### Crystals of two elements: volume per atom and density

The table below lists the volume per atom and density of 9 crystals of two elements, calculated with TASK in GPAW.

| crystal | volume per atom (Å³) | density (g/cm³) |
|---|---|---|
| AuSn (NiAs type) | 24.06 | 10.9 |
| GaP (wurtzite) | 21.51 | 3.9 |
| CuO (Cccm) | 11.54 | 5.7 |
| CdS (wurtzite) | 27.70 | 4.3 |
| WC (WC type) | 10.56 | 15.4 |
| InAs (wurtzite) | 30.26 | 5.2 |
| TiO2 (P4_2/mnm) | 11.12 | 4.0 |
| SiC (P6_3mc) | 10.71 | 3.1 |
| SnO2 (rutile) | 12.56 | 6.6 |

The density ranges from 3.1 g/cm³ for SiC to 15.4 g/cm³ for WC. Within this table there is no discernible connection between the density and the volume per atom. The density of a crystal follows from the mean atomic mass and the volume per atom: dividing the first, in u, by the second, in Å³, and multiplying by 1.6605 yields g/cm³.